This table holds the extinction coefficient at 589 nm and formation energy of 9 crystals that contain titanium, calculated with PBEsol in VASP 6.6.1. The mean atomic mass needs no calculation beyond the formula itself.

```
crystal    structure  extinction coefficient at 589 nm  mean atomic mass (u)  formation energy (eV/atom)
Ba2HfTiO6      Fm-3m                             0.000                  59.7                       -3.35
TiO2            Pbca                             0.000                  26.6                       -3.16
TiO2        I4_1/amd                             0.000                  26.6                       -3.16
Sr2ZrTiO6     P4/mmm                             0.005                  41.0                       -3.30
Ba2ZrTiO6     P4/mmm                             0.043                  51.0                       -3.30
LaTiAl2O6      P-3m1                             0.069                  33.7                       -2.96
TiTaSn2O6      Fm-3m                             0.158                  56.2                       -2.21
Ti3NbAl12      Im-3m                             2.748                  35.0                       -0.35
TiAlRu6         Pmm2                             4.965                  85.2                       -0.17
```

Sorting by extinction coefficient at 589 nm roughly sorts by formation energy too, since higher extinction coefficients at 589 nm tend to come with higher formation energies. I note Sr2ZrTiO6 against TiO2 (Pbca) as an exception: the extinction coefficient at 589 nm is 0.005 vs. 0.000, so the extinction coefficient at 589 nm of Sr2ZrTiO6 is higher, while its formation energy, -3.30 eV/atom, is lower than the -3.16 eV/atom I get for TiO2 (Pbca). Taking only the 3 crystals that contain aluminium, I get a mean extinction coefficient at 589 nm of 2.594, against 0.034 for all other entries. These are calculated results only. They do not show whether all the crystals can be made, and some have never existed except on paper.